**Elastic constant C13 and minimum optical phonon frequency of crystals that contain aluminium**

The table lists elastic constant C13 and minimum optical phonon frequency for 11 crystals that contain aluminium, calculated with PBEsol in the unnamed code.

<table>
<tr><th>crystal</th><th>structure</th><th>C13 (GPa)</th><th>min. optical phonon at Γ (cm⁻¹)</th></tr>
<tr><td>AlIrO4</td><td>I4_1md</td><td>167.73</td><td>180</td></tr>
<tr><td>Nb6AlSiC4</td><td>P-6m2</td><td>157.34</td><td>69</td></tr>
<tr><td>V2AlN</td><td>P6_3/mmc</td><td>128.24</td><td>105</td></tr>
<tr><td>Nb2AlC</td><td>P6_3/mmc</td><td>125.36</td><td>84</td></tr>
<tr><td>ZrTa3Al2C2</td><td>P3m1</td><td>116.73</td><td>65</td></tr>
<tr><td>Ta2Al3Co</td><td>R-3m</td><td>113.48</td><td>106</td></tr>
<tr><td>AlGaCu2O4</td><td>R-3m</td><td>103.30</td><td>62</td></tr>
<tr><td>AlGa3In2N6</td><td>P31m</td><td>95.94</td><td>117</td></tr>
<tr><td>AlIn4As3P2</td><td>I-4m2</td><td>49.43</td><td>45</td></tr>
<tr><td>Al4GaP5</td><td>R3m</td><td>45.95</td><td>63</td></tr>
<tr><td>Al2GaB3Sb6</td><td>P3m1</td><td>34.54</td><td>30</td></tr>
</table>

The minimum optical phonon frequency is highest for AlIrO4 at 180 cm⁻¹ and lowest for Al2GaB3Sb6 at 30 cm⁻¹. Where the elastic constant C13 is higher, the minimum optical phonon frequency is usually higher too. Nb6AlSiC4 and AlGa3In2N6 go against this: Nb6AlSiC4 has the higher elastic constant C13 (157.34 GPa against 95.94 GPa), yet its minimum optical phonon frequency is lower, 69 cm⁻¹ against 117 cm⁻¹.